# Electron affinity, minimum direct gap and ionisation energy of films with (11-20) faces that contain selenium, calculated values

Using GPAW 26.7.0 with PBE0@PBE, the electron affinity, minimum direct gap and ionisation energy were calculated for 8 films with (11-20) faces that contain selenium, and the results are collected below. All calculations start from geometries previously relaxed with r2SCAN.

| crystal | crystal structure | film | electron affinity (eV) | minimum direct gap (eV) | ionisation energy (eV) |
|---|---|---|---|---|---|
| Mg3Se2S(11-20) | P3m1 | 8.3 Å | 2.712 | 4.59 | 7.3 |
| MgZnSe2(11-20) | P3m1 | 6.2 Å | 2.830 | 4.18 | 7.0 |
| MgCdSeS(11-20) | P3m1 | 6.2 Å | 3.083 | 3.88 | 7.0 |
| MgBeSe2(11-20) | P3m1 | 9.7 Å | 2.174 | 4.63 | 6.8 |
| Zn2CdSe3(11-20) | P3m1 | 6.1 Å | 3.350 | 3.38 | 6.7 |
| Cd2TeSe(11-20) | P3m1 | 8.9 Å | 3.569 | 2.87 | 6.4 |
| NaInSe2(11-20) | R-3m | 6.0 Å | 3.179 | 2.54 | 5.7 |
| GeSnSeS(11-20) | R3m | 6.0 Å | 3.689 | 2.38 | 5.6 |

The largest electron affinity in the table belongs to GeSnSeS(11-20) (3.689 eV). The smallest belongs to MgBeSe2(11-20) (2.174 eV). As a rule, though not without exception, the crystals with a larger electron affinity show a smaller minimum direct gap. The tendency does not hold for Zn2CdSe3(11-20) and NaInSe2(11-20). Although Zn2CdSe3(11-20) has a larger electron affinity (3.350 eV, against 3.179 eV for NaInSe2(11-20)), its minimum direct gap of 3.38 eV is larger than the 2.54 eV of NaInSe2(11-20). For the 4 crystals that contain magnesium, the electron affinity averages 2.700 eV. The remaining crystals average 3.447 eV.